Films that contain oxygen compared by electron affinity, band gap and ionisation energy

Here we compare 7 films that contain oxygen by their electron affinity, band gap and ionisation energy. All values come from calculations with HSE06 in the unnamed code. The crystal structures come from an earlier relaxation with LDA.

\begin{tabular}{lrrrrr}
\hline
crystal & crystal structure & film & electron affinity (eV) & band gap (eV) & ionisation energy (eV) \\
\hline
LaYO3(001) & C2/m & 11.4 Å & 1.125 & 4.70 & 5.826 \\
CdO(10-10) & wurtzite & 15.5 Å & 5.096 & 1.17 & 6.262 \\
CaMoO4(001) & I4\_1/a & 8.3 Å & 3.600 & 4.87 & 8.473 \\
La2YScO6(010) & Cm & 3.7 Å & 1.095 & 4.25 & 5.340 \\
TiO2(110) & rutile & 12.9 Å & 4.790 & 3.72 & 8.506 \\
LuTaO4(010) & Pc & 10.1 Å & 3.003 & 5.43 & 8.429 \\
ZrTi3O8(010) & Cmmm & 9.8 Å & 4.984 & 3.13 & 8.118 \\
\hline
\end{tabular}

The band gap ranges from 1.17 eV for CdO(10-10) to 5.43 eV for LuTaO4(010). When we move to crystals whose band gap is larger, the electron affinity mostly becomes smaller. Compare CaMoO4(001) with La2YScO6(010): the band gap is 4.87 eV for CaMoO4(001) and 4.25 eV for La2YScO6(010), while the electron affinity is 3.600 eV and 1.095 eV. So the crystal with the larger band gap here has the larger electron affinity.